Crystals that contain titanium, shear modulus and density

Below are 17 crystals that contain titanium with their shear modulus and density. I computed every value in MACE at the MACE-MPA-0+D3(BJ) level.

\begin{tabular}{lrr}
\hline
crystal & shear modulus (GPa) & density (g/cm³) \\
\hline
TiPbBi2O6 (R3) & 14.56 & 8.4 \\
Ba2CaTi3O9 (Cmmm) & 100.31 & 5.4 \\
Ba3Zr2TiO9 (P-3m1) & 91.12 & 6.1 \\
BaSrHfTiO6 (P4/mmm) & 104.40 & 6.8 \\
ZrTiP2Cl2 (Pm) & 12.29 & 3.3 \\
Mg2TiGeO6 (R3) & 88.22 & 4.4 \\
BaTiSO2 (P4/mmm) & 67.46 & 5.2 \\
ZrTi3Ni4Ge4 (P-43m) & 73.87 & 7.0 \\
Ti4Co4SbAs3 (P-43m) & 81.78 & 7.1 \\
Ba2SrTi3O9 (Cm) & 68.12 & 5.6 \\
HfTiI8 (C2) & 6.52 & 5.4 \\
TiO2 (rutile) & 99.85 & 4.2 \\
NaTiCuN2 (P-4m2) & 26.22 & 3.9 \\
Ti4Ni4SiGe3 (P-43m) & 72.38 & 6.5 \\
SrCaTi2O6 (Fm-3m) & 109.88 & 4.5 \\
Mg2ZrHfTi2O10 (Cm) & 63.48 & 4.8 \\
TiSnSeS3 (P3m1) & 21.45 & 4.4 \\
\hline
\end{tabular}

In this table I see no clear relation between the density and the shear modulus. Of all the crystals here, TiPbBi2O6 has the highest density (8.4 g/cm³) and ZrTiP2Cl2 the lowest density (3.3 g/cm³).